This table gives calculated values of the mean nearest-neighbour distances for 18 crystals that contain phosphorus. The calculations were carried out with LDA in VASP. The column for mean atomic mass comes from the chemical formula alone and not from the calculations.

| crystal | mean atomic mass (u) | mean nearest-neighbour distance (Å) |
|---|---|---|
| Al3B3Sb5P (P3m1) | 62.76 | 2.31 |
| In4Sb2AsP (I-42m) | 101.09 | 2.63 |
| Zn2PBr (P3m1) | 60.41 | 2.33 |
| Al2PN (P-6m2) | 24.74 | 2.10 |
| In5Sb2As2P (R3m) | 99.84 | 2.64 |
| Nb4AsP3 (C2) | 67.43 | 2.52 |
| Al2In3AsP4 (R3m) | 59.72 | 2.43 |
| Ga3SbP2 (Imm2) | 65.48 | 2.38 |
| Zr2Ru2AsP (P-6) | 81.75 | 2.53 |
| InP (zinc blende) | 72.90 | 2.53 |
| AlIn4As2P3 (Cm) | 72.90 | 2.50 |
| GaIn3SbP3 (R3m) | 78.61 | 2.47 |
| Al2AsP (Pmn2_1) | 39.96 | 2.38 |
| In5SbAs2P2 (Imm2) | 90.77 | 2.60 |
| GaIn5As2P4 (Pm) | 76.46 | 2.48 |
| In2PN (P3m1) | 68.66 | 2.25 |
| TaGaCd2P4 (Pmm2) | 74.92 | 2.38 |
| MgHfP2 (R-3m) | 66.19 | 2.60 |

In general, the mean atomic mass is higher where the mean nearest-neighbour distance is larger, with some exceptions. A case that does not fit is that of MgHfP2 and GaIn3SbP3. The mean nearest-neighbour distance is 2.60 Å for MgHfP2 and 2.47 Å for GaIn3SbP3, and the mean atomic mass is 66.19 u and 78.61 u, so the crystal with the larger mean nearest-neighbour distance here has the lower mean atomic mass. Among the crystals in the table, In5Sb2As2P has the largest mean nearest-neighbour distance, at 2.64 Å, and Al2PN the smallest, at 2.10 Å.